Crystals of four elements: band gap and elastic constant C12

The table lists band gap and elastic constant C12 for 9 crystals of four elements, calculated with PBEsol in VASP 6.6.1.

| crystal | band gap (eV) | C12 (GPa) |
|---|---|---|
| Hf2SiSnO8 (I-4m2) | 3.47 | 126 |
| Al2Ga3InN6 (P31m) | 2.09 | 125 |
| SrZrTeO2 (P4/mmm) | 1.47 | 103 |
| Zn4CdSe3S2 (I-4m2) | 1.19 | 34 |
| Ba2ZrPdO6 (Fm-3m) | 1.16 | 86 |
| ZnBeTeS (R3m) | 0.78 | 41 |
| Rb2NbBiO6 (Fm-3m) | 0.17 | 55 |
| In3AuP2Te2 (P-4m2) | 0.00 | 37 |
| Zn3HgTe2S2 (P3m1) | 0.00 | 41 |

The band gap and the elastic constant C12 tend to rise together: a larger band gap usually comes with a higher elastic constant C12. The tendency does not hold for Zn4CdSe3S2 and Rb2NbBiO6. The band gap of Zn4CdSe3S2 is larger, at 1.19 eV against 0.17 eV, but its elastic constant C12 is lower: 34 GPa against 55 GPa.